Calculated volume per atom, lattice parameter b and lattice parameter c of crystals of space group C2 that contain fluorine

Here we look at 8 crystals of space group C2 that contain fluorine. Their volume per atom, lattice parameter b and lattice parameter c were calculated with r2SCAN, using VASP, and are collected in the table.

| crystal | volume per atom (Å³) | b (Å) | c (Å) |
|---|---|---|---|
| Sc2In2N3F3 | 13.619 | 5.185 | 5.84 |
| MgZnFe2F10 | 12.269 | 6.100 | 7.44 |
| Sc2In2P3F3 | 20.354 | 5.935 | 6.82 |
| Sc2In2As3F3 | 21.951 | 6.056 | 7.06 |
| Sc2In2Sb3F3 | 25.624 | 6.362 | 7.58 |
| MgV2ZnF10 | 12.350 | 6.110 | 7.44 |
| MgZnCo2F10 | 11.954 | 6.102 | 7.28 |
| Al4N3F3 | 9.630 | 4.583 | 5.21 |

Crystals with a larger lattice parameter c mostly have a larger lattice parameter b as well. A case that runs against it is MgZnFe2F10, whose lattice parameter c of 7.44 Å exceeds the 7.28 Å of MgZnCo2F10, while its lattice parameter b of 6.100 Å is smaller than the value for MgZnCo2F10, 6.102 Å. Splitting the table helps: the 3 crystals that contain zinc average 7.39 Å in lattice parameter c, while the others average 6.50 Å.